**Point defects in crystals that contain sulfur: computed distance to the site's neighbours and maximum gap near the Fermi level**

We calculated the distance to the site's neighbours and maximum gap near the Fermi level of 8 point defects in crystals that contain sulfur. The method was PBE, and the program was VASP. The results are in the table.

\begin{tabular}{lrrrr}
\hline
crystal & crystal structure & defect & mean distance to neighbours (Å) & max. gap near the Fermi level (eV) \\
\hline
BeS & zinc blende & 6.25\% As & 2.21 & 2.45 \\
ZnS & wurtzite & P-doped, cell of 36 atoms & 2.32 & 1.90 \\
Sn3Se4S2 & – & Fe-doped, sheet, cell of 27 atoms & 2.41 & 0.47 \\
Zn2SeS & P3m1 & 4.17\% Al & 2.44 & 1.29 \\
WS2 & – & 4.17\% As, sheet & 2.59 & 1.75 \\
WTeS & – & 25\% Sb, sheet & 2.80 & 0.90 \\
Bi4Te3S3 & – & As-doped, sheet, cell of 20 atoms & 2.83 & 0.70 \\
Pb5Se4S & Immm & 12.5\% P & 2.95 & 0.29 \\
\hline
\end{tabular}

The distance to the site's neighbours ranged from 2.21 Å for BeS with 6.25% As to 2.95 Å for Pb5Se4S with 12.5% P. Maximum gap near the Fermi level and distance to the site's neighbours tended to move in opposite directions. A larger maximum gap near the Fermi level usually came with a smaller distance to the site's neighbours. WS2 with 4.17% As went against this. Its maximum gap near the Fermi level was larger than that of Fe-doped Sn3Se4S2 (1.75 eV against 0.47 eV). Yet its distance to the site's neighbours was larger: 2.59 Å against 2.41 Å.